## Crystals that contain nitrogen compared by estimated Vickers hardness and longitudinal speed of sound

Here we compare estimated Vickers hardness and longitudinal speed of sound for 12 crystals that contain nitrogen. The values come from calculations with PET-OMat-S, run in UPET. The calculations do not give the mean atomic mass. It follows directly from the formula.

| crystal | structure | estimated Vickers hardness (GPa) | longitudinal speed of sound (km/s) | mean atomic mass (u) |
|---|---|---|---|---|
| B2PN | Pmc2_1 | 32 | 12.607 | 16.65 |
| Al3PN2 | I-4m2 | 11 | 9.085 | 23.32 |
| Al3P2N | P3m1 | 7 | 7.841 | 26.15 |
| Al3Ga3AsN5 | Cm | 13 | 7.361 | 36.26 |
| AlGa5N6 | Cm | 17 | 7.682 | 38.30 |
| AlGa4InN6 | Cm | 15 | 7.116 | 42.06 |
| Al3GaIn4N8 | Cm | 12 | 6.651 | 45.13 |
| Ge2SnN4 | R3m | 18 | 7.233 | 45.71 |
| Al4In4AsN7 | P3m1 | 8 | 6.135 | 46.26 |
| GaIn2N3 | P3m1 | 10 | 5.766 | 56.90 |
| GaIn5N6 | P31m | 9 | 5.594 | 60.66 |
| In4Sb2PN | Pmm2 | 3 | 3.734 | 93.47 |

The highest longitudinal speed of sound belongs to B2PN (12.607 km/s). The lowest longitudinal speed of sound belongs to In4Sb2PN (3.734 km/s). Crystals with a higher longitudinal speed of sound mostly have a lower mean atomic mass. The trend is not strict. AlGa5N6 goes against this. Its longitudinal speed of sound is higher than that of Al3Ga3AsN5, 7.682 km/s against 7.361 km/s. Yet its mean atomic mass is higher: 38.30 u against 36.26 u. Of the crystals listed, 6 contain indium. On average their longitudinal speed of sound is 5.833 km/s, against 8.635 km/s for the rest.